Table of band gap and ionisation energy for films that contain cadmium

Using the unnamed code with r2SCAN, I obtained band gap and ionisation energy for 10 films that contain cadmium. These are listed in the table.

```
crystal,crystal structure,film,band gap (eV),ionisation energy (eV)
Cd6TeS5(100),C2,6.3 Å,1.899,5.796
Zn2CdHg2Te5(010),Imm2,8.9 Å,1.218,5.239
Zn4CdTeSe4(11-20),R3m,4.1 Å,2.769,5.984
BeCdSn2P4(100),I-4,5.7 Å,1.158,4.787
MgCdSeS(11-20),P3m1,12.5 Å,2.639,6.489
CdHgS2(100),Pna2_1,10.8 Å,1.300,5.970
Cd3SeS2(11-20),P-3m1,7.7 Å,0.612,5.351
Cd2SiSnP4(100),I-4,8.6 Å,1.077,5.182
MgCdTe2(11-20),P3m1,6.9 Å,2.639,5.875
CdF2(111),–,"10 Å, F at the surface",3.896,8.480
```

- The largest value of ionisation energy in this set, 8.480 eV, is that of CdF2(111). The smallest, 4.787 eV, is that of BeCdSn2P4(100).
- In most cases I see a larger band gap go along with a higher ionisation energy.
- This does not hold for Cd3SeS2(11-20) and BeCdSn2P4(100). Although Cd3SeS2(11-20) has the higher ionisation energy (5.351 eV against 4.787 eV), its band gap of 0.612 eV is smaller than that of BeCdSn2P4(100), 1.158 eV.
- With ionisation energies of 5.970 eV and 5.875 eV, CdHgS2(100) and MgCdTe2(11-20) are nearly alike in this respect, but not in band gap, which is 1.300 eV and 2.639 eV.